Maximum zone-centre phonon frequency without LO shift and bulk modulus of crystals of space group R3m

The table lists maximum zone-centre phonon frequency without LO shift and bulk modulus for 10 crystals of space group R3m, all computed with PET-OMat-S in UPET.

```
crystal,"max. phonon at Γ, no LO shift (cm⁻¹)",bulk modulus (GPa)
Nb3VWC5,647.2,295.65
CrInFeO4,590.4,143.66
ZnCdO2,514.8,102.43
Ti2Al2Cu,310.4,98.63
MnZnSeS,215.0,68.59
Li4CuAuSb2,357.4,53.61
ZnCd7Te4S4,295.5,41.57
Ga3In4Sb6As,228.0,40.33
CrCdTe2,193.3,37.86
Cd4HgTe4Se,171.1,35.43
```

The bulk modulus and the maximum zone-centre phonon frequency without LO shift tend to move together: higher bulk modulus, higher maximum zone-centre phonon frequency without LO shift. MnZnSeS breaks the pattern relative to ZnCd7Te4S4, with a higher bulk modulus (68.59 GPa vs 41.57 GPa) but a lower maximum zone-centre phonon frequency without LO shift (215.0 cm⁻¹ vs 295.5 cm⁻¹).